The table lists the volume per atom and formation energy of 12 crystals of space group Pnnm, which we calculate with PBE in VASP. The column of mean atomic masses needs no calculation, since the formula fixes it.

```
crystal,mean atomic mass (u),volume per atom (Å³),formation energy (eV/atom)
NiB2C2,21,8.3,0.177
V2CoBC,37,9.2,-0.407
Cr2Be2Co,36,9.9,0.013
CrW2B2,88,10.7,-0.370
AlInCu2O4,42,12.2,-1.548
MoP2O8,26,13.9,-1.940
SmMn4SiGe,67,14.6,-0.352
LaCr4Si2,58,15.7,-0.238
Ta6Mn4Au5,153,16.7,0.028
Sr3Tl2Co8Sn,90,19.9,0.148
FeTe2,104,21.3,-0.182
ZrVBi3Sb,148,25.4,-0.074
```

Sorting the rows by mean atomic mass shows that the volume per atom mostly grows along with it, so a higher mean atomic mass tends to mean a larger volume per atom. The tendency does not hold for V2CoBC and MoP2O8. Although V2CoBC has the higher mean atomic mass of the two, 37 u against 26 u, its volume per atom of 9.2 Å³ is smaller than the 13.9 Å³ of MoP2O8. Averaged over the 3 crystals that contain boron, the volume per atom is 9.4 Å³, against 16.6 Å³ for the remaining crystals.